This table holds the density of states near the Fermi level and Fermi velocity of 16 crystals of two elements, calculated with WC in SIESTA. The geometries come from an earlier relaxation with PBEsol. Mean atomic mass is taken from the formula and is not an output of the runs.

```
crystal,structure,DOS within 0.2 eV of the Fermi level (states/eV per atom),mean atomic mass (u),mean Fermi velocity (×10⁵ m/s)
Ni2Pd,CdI2 type,1.66,75,2.555
Ni3Pt,Cu3Au type,1.59,93,2.613
FeNi,CsCl type,1.54,57,2.489
MnCo,WC type,1.27,57,3.227
FeCu,R-3m,0.83,60,3.877
CrB,Cmcm,0.66,31,3.473
CuW,P4/nmm,0.52,124,4.050
WN,WC type,0.49,99,7.257
PtB,NiAs type,0.47,103,5.608
TaW2,Fmmm,0.44,183,7.914
TiAl3,I4/mmm,0.43,32,4.712
CoSi2,fluorite,0.34,38,7.510
ZrN,rock salt,0.32,53,10.686
Cu2Ag,Immm,0.27,78,10.912
AgAu2,Immm,0.25,167,12.638
Li2Pt,P6/mmm,0.23,70,8.187
```

As a rule in this table, a higher Fermi velocity goes together with a lower density of states near the Fermi level. WN and TiAl3 go against this. WN has the higher Fermi velocity of the two, 7.257 ×10⁵ m/s compared with 4.712 ×10⁵ m/s, but its density of states near the Fermi level, 0.49 states/eV per atom, is higher than the 0.43 states/eV per atom of TiAl3. The Fermi velocity ranges from 2.489 ×10⁵ m/s for FeNi to 12.638 ×10⁵ m/s for AgAu2.